Results for films with (11-20) faces that contain sulfur: surface energy and band gap

For 11 films with (11-20) faces that contain sulfur, the surface energy and band gap were calculated with PBEsol, using VASP 6.6.1. The results are collected in the following table.

\begin{tabular}{lrrrr}
\hline
crystal & crystal structure & film & surface energy (J/m²) & band gap (eV) \\
\hline
NiS(11-20) & NiAs type & 3.4 Å & 0.278 & 0.0 \\
YbTlSeS(11-20) & R3m & 4.0 Å & 0.511 & 0.0 \\
ZnCuS2(11-20) & P3m1 & 5.5 Å & 0.592 & 0.0 \\
LiNiSO(11-20) & R3m & 6.1 Å & 0.863 & 0.0 \\
CdHgTeS(11-20) & P3m1 & 6.5 Å & 0.201 & 1.5 \\
ZnHgS2(11-20) & R3m & 4.0 Å & 0.250 & 1.9 \\
Ba2SO(11-20) & R-3m & 8.3 Å & 0.443 & 2.3 \\
MgCd2S3(11-20) & P3m1 & 4.1 Å & 0.419 & 2.5 \\
Zn3BeSeS3(11-20) & R3m & 7.5 Å & 0.405 & 2.6 \\
Mg3ZnS4(11-20) & P-6m2 & 4.2 Å & 0.505 & 2.7 \\
ZnS(11-20) & P6\_3mc & 7.6 Å & 0.491 & 2.7 \\
\hline
\end{tabular}

The values of the surface energy spanned the range between CdHgTeS(11-20), with 0.201 J/m², and LiNiSO(11-20), with 0.863 J/m². The band gap and the surface energy did not show any clear connection here.